Summary of density of states near the Fermi level, distance to the site's neighbours and change in volume per atom across point defects in crystals that contain nitrogen

You'll find 11 point defects in crystals that contain nitrogen listed below together with their density of states near the Fermi level, distance to the site's neighbours and change in volume per atom, each calculated with PBE using GPAW 26.7.0.

| crystal | crystal structure | defect | DOS within 0.4 eV of the Fermi level (states/eV per atom) | mean distance to neighbours (Å) | change in volume (%) |
|---|---|---|---|---|---|
| TaMoN2 | P3m1 | 25% C | 0.350 | 2.210 | 1.38 |
| TaNb2N3 | P-6m2 | 16.7% C | 0.263 | 2.230 | 0.88 |
| TaNb2CN2 | Immm | 25% Hf | 0.377 | 2.238 | 1.91 |
| HfTiN2 | P-3m1 | 25% C | 0.330 | 2.251 | 2.41 |
| ZrHfCN | R3m | 25% W | 0.276 | 2.270 | -2.48 |
| Zr3Hf2N5 | C2/m | 20% C | 0.286 | 2.277 | 1.63 |
| ZrN | rock salt | 25% C | 0.292 | 2.307 | 1.92 |
| Zr2HfN3 | P-3m1 | Sn-doped, cell of 24 atoms | 0.324 | 2.368 | 2.44 |
| WN | WC type | 25% Sb | 0.372 | 2.384 | 10.90 |
| HfTi2N3 | Immm | 16.7% P | 0.428 | 2.437 | 10.70 |
| WMoN2 | P6_3/mmc | 25% Sn | 0.411 | 2.687 | 7.78 |

HfTi2N3 with 16.7% P has the highest density of states near the Fermi level in the table, at 0.428 states/eV per atom, and TaNb2N3 with 16.7% C the lowest, at 0.263 states/eV per atom. There is a general tendency for the density of states near the Fermi level to be higher where the change in volume per atom is larger. ZrN with 25% C goes against this: its change in volume per atom is larger than that of TaMoN2 with 25% C (1.92 % against 1.38 %), yet its density of states near the Fermi level is lower (0.292 states/eV per atom against 0.350 states/eV per atom). If you take the 4 crystals that contain zirconium, their mean density of states near the Fermi level comes to 0.294 states/eV per atom, against 0.362 states/eV per atom for the remainder. Although TaNb2CN2 with 25% Hf and ZrN with 25% C share nearly the same change in volume per atom, 1.91 % against 1.92 %, the density of states near the Fermi level of TaNb2CN2 with 25% Hf is 0.377 states/eV per atom and that of ZrN with 25% C is 0.292 states/eV per atom, a clear difference.